Point defects in crystals that contain scandium: density of states near the Fermi level, maximum shift of a host atom and defect formation energy

Calculations with r2SCAN+rVV10 in the unnamed plane-wave code provided the density of states near the Fermi level, maximum shift of a host atom and defect formation energy for the 6 point defects in crystals that contain scandium in the following table.

\begin{tabular}{lrrrrr}
\hline
crystal & crystal structure & defect & DOS within 0.4 eV of the Fermi level (states/eV per atom) & max. shift of a host atom (Å) & defect formation energy (eV) \\
\hline
Sc7P3 & P6\_3mc & P vacancy, cell of 39 atoms & 0.92 & 0.197 & 0.746 \\
LiSc2Co & Heusler & Sc vacancy, cell of 31 atoms & 0.72 & 0.972 & 2.302 \\
Ba2ScPbO6 & Fm-3m & Sc-on-Ba antisite, cell of 30 atoms & 0.69 & 0.958 & -1.872 \\
Sc8N5 & R-3m & Sc vacancy (site 1 of 4), cell of 51 atoms & 0.45 & 0.129 & 3.741 \\
Sc2AlSi2 & P4/mbm & B interstitial, cell of 31 atoms & 0.36 & 0.085 & 0.979 \\
ThSc3As4 & Pm-3m & Sc vacancy, cell of 31 atoms & 0.18 & 0.116 & 4.159 \\
\hline
\end{tabular}

Of all entries, the Sc vacancy in LiSc2Co has the largest maximum shift of a host atom (0.972 Å) and the B interstitial in Sc2AlSi2 the smallest (0.085 Å). In general, a higher density of states near the Fermi level goes with a larger maximum shift of a host atom in this table, though not in every case. This does not hold for the P vacancy in Sc7P3 and the Sc vacancy in LiSc2Co. The density of states near the Fermi level of the P vacancy in Sc7P3 is higher (0.92 states/eV per atom against 0.72 states/eV per atom), while its maximum shift of a host atom is smaller (0.197 Å against 0.972 Å).